**Change in volume per atom and substitution energy for a set of antimony-doped crystals: calculated values**

The following table contains 8 antimony-doped crystals. For each, the change in volume per atom and substitution energy were computed with PET-OMat-S+D3(BJ) in UPET 0.3.1.

| crystal | crystal structure | defect | change in volume (%) | substitution energy (eV) |
|---|---|---|---|---|
| TiSiO4 | F-43m | Sb-doped, cell of 24 atoms | -12.128 | 5.9 |
| ZrO2 | P4_2/nmc | Sb-doped, cell of 24 atoms | 0.811 | 7.2 |
| In2SeS | Pm | Sb-doped, cell of 32 atoms | 2.105 | 1.9 |
| HfSnS4 | Imma | Sb-doped, cell of 24 atoms | 7.198 | 1.8 |
| Hf2Se3S | Pm | Sb-doped, cell of 24 atoms | 0.298 | 2.6 |
| MoSe2 | P6_3/mmc | Sb-doped, +3% biaxial strain in the (0001) plane, cell of 24 atoms | 0.528 | 4.0 |
| SiO2 | P4_2/mnm | Sb-doped, cell of 24 atoms | 6.131 | 7.3 |
| Na3Bi | Fm-3m | Sb-doped, cell of 32 atoms | -0.799 | -0.2 |

Sorting the crystals by change in volume per atom does not bring out any consistent trend in the substitution energy. Defect energies are stated for neutral defects, with atoms exchanged with the pure elements.